Films that contain aluminium and their calculated mean nearest-neighbour distance and surface energy

The table lists the mean nearest-neighbour distance and surface energy of 8 films that contain aluminium, calculated with SevenNet-l3i5 in SevenNet 0.13.0.

| crystal | crystal structure | film | mean nearest-neighbour distance (Å) | surface energy (J/m²) |
|---|---|---|---|---|
| AlFe(110) | CsCl type | 4.1 Å | 2.52 | 1.9 |
| ZrAl3(100) | I4/mmm | 8.0 Å | 2.81 | 1.4 |
| Al3CuIr(11-20) | P3m1 | 4.2 Å | 2.48 | 1.4 |
| MgAlInO4(11-20) | R3m | 4.9 Å | 1.92 | 1.2 |
| ZnAl2Ga2Pt(010) | R3m | 6.3 Å | 2.54 | 0.9 |
| AlGa2As3(010) | Imm2 | 6.0 Å | 2.47 | 0.6 |
| Li2AlGa2As(11-20) | P3m1 | 4.3 Å | 2.57 | 0.5 |
| AlInAs2(10-10) | P-3m1 | 10.0 Å | 2.67 | 0.4 |

In this set, surface energy and mean nearest-neighbour distance do not appear to be related in any clear way. The mean surface energy is 0.5 J/m² among the 3 crystals that contain arsenic and 1.4 J/m² among the remainder.